## Calculated band gap and effective electron mass for crystals of space group I-4m2

This data set lists the band gap and effective electron mass of 18 crystals of space group I-4m2, all calculated with r2SCAN in VASP 6.6.1. All crystal structures in this set come from an earlier relaxation with PBEsol.

| crystal | band gap (eV) | electron mass (mₑ) |
|---|---|---|
| Si9Ge | 0.71 | 0.26 |
| Al3Ga4SbAs6 | 1.16 | 0.10 |
| LaYV2O8 | 3.32 | 1.22 |
| Zn5TeS4 | 1.60 | 0.19 |
| LaTaGe2O8 | 3.48 | 0.44 |
| LaLuV2O8 | 3.26 | 1.23 |
| LaV2InO8 | 2.86 | 1.87 |
| ZrSi2GeO8 | 2.17 | 0.42 |
| ScAl2N3 | 2.93 | 0.48 |
| Hf2SiSnO8 | 4.15 | 0.57 |
| LiCr4AsO8 | 1.46 | 0.84 |
| Al2Ga5InN8 | 2.19 | 0.20 |
| HfSiO4 | 4.57 | 1.51 |
| MgCd4O5 | 0.47 | 0.13 |
| Sc5Al2InN8 | 2.87 | 0.36 |
| CaLiAgS2 | 1.20 | 0.27 |
| Al2GaSb3 | 1.06 | 0.12 |
| MgZn2Se3 | 2.29 | 0.16 |

Of all crystals in the table, LaV2InO8 has the largest effective electron mass (1.87 mₑ) and Al3Ga4SbAs6 the smallest (0.10 mₑ). There is a tendency, with some exceptions, for the band gap to be larger in crystals where the effective electron mass is larger. Not every pair follows the trend. LaV2InO8, whose effective electron mass is larger than that of LaTaGe2O8 (1.87 mₑ versus 0.44 mₑ), has a band gap of 2.86 eV, which is smaller than the 3.48 eV found for LaTaGe2O8.